**The basal-plane thermal expansion coefficient at 300 K, Grüneisen parameter, entropy at 298 K and elastic constant C44 of crystals of space group P-6m2 that contain nitrogen**

The table below lists the basal-plane thermal expansion coefficient at 300 K, Grüneisen parameter, entropy at 298 K and elastic constant C44 of 6 crystals of space group P-6m2 that contain nitrogen, all calculated with PET-OMAD-S in UPET.

| crystal | basal-plane thermal expansion coefficient at 300 K (×10⁻⁶/K) | Grüneisen parameter at 300 K | entropy at 298 K (J/(K·mol of atoms)) | C44 (GPa) |
|---|---|---|---|---|
| ZrHfN2 | 6.46 | 2.032 | 20 | 140.3 |
| ZrTiN2 | 7.25 | 1.888 | 16 | 114.8 |
| Ta2VN3 | 5.32 | 1.695 | 16 | 193.6 |
| TaVN2 | 4.70 | 1.580 | 15 | 197.4 |
| NbVN2 | 4.88 | 1.545 | 14 | 199.9 |
| TiWN2 | 5.17 | 1.480 | 15 | 192.1 |

On the whole, the basal-plane thermal expansion coefficient at 300 K and the elastic constant C44 move in opposite directions: where the basal-plane thermal expansion coefficient at 300 K is larger, the elastic constant C44 is usually lower. Compare Ta2VN3 and TiWN2: the basal-plane thermal expansion coefficient at 300 K is larger for Ta2VN3 (5.32 ×10⁻⁶/K, against 5.17 ×10⁻⁶/K), while the elastic constant C44 is higher (193.6 GPa, against 192.1 GPa). On average, the elastic constant C44 is 197.0 GPa for the 3 crystals that contain vanadium and 149.1 GPa for the remaining ones.